Calculated values of the formation energy and mean nearest-neighbour distance are reported for 13 crystals that contain titanium. All calculations were performed with VASP at the r2SCAN level.

```
crystal      structure  formation energy (eV/atom)  mean nearest-neighbour distance (Å)
LuTiSi2O7         C2/c                      -3.272                               1.7167
NaTi2O4         spinel                      -3.035                               2.0335
Ca2TiSnO6         P4mm                      -2.894                               2.0507
TiP2S6            Fdd2                      -0.728                               2.0621
LaTiFePbO6       F-43m                      -2.653                               2.1163
TiTa2VC4        P4/mmm                      -0.779                               2.1825
Ti2VWSe8          Cmm2                      -0.798                               2.4886
ZrTiSi2Ge2          P2                      -0.456                               2.6100
Ti2AlRu3        P4/mmm                      -0.852                               2.6245
TiGa5Fe2        I4/mmm                      -0.224                               2.6300
Ti2TaNbAl12       Pmmm                      -0.434                               2.7026
Ti5Al10Co         P4mm                      -0.440                               2.7134
Cs2TiPCl         P-6m2                      -0.982                               3.0269
```

The largest mean nearest-neighbour distance is found for Cs2TiPCl (3.0269 Å), the smallest for LuTiSi2O7 (1.7167 Å). A higher formation energy is generally accompanied by a larger mean nearest-neighbour distance, although the trend is not strict. One counterexample is found in ZrTiSi2Ge2, whose formation energy is higher than that of Cs2TiPCl (-0.456 eV/atom against -0.982 eV/atom) while its mean nearest-neighbour distance is smaller (2.6100 Å against 3.0269 Å).

No conclusion on whether each of these crystals can be made is drawn from these calculations. Some of them exist only as models.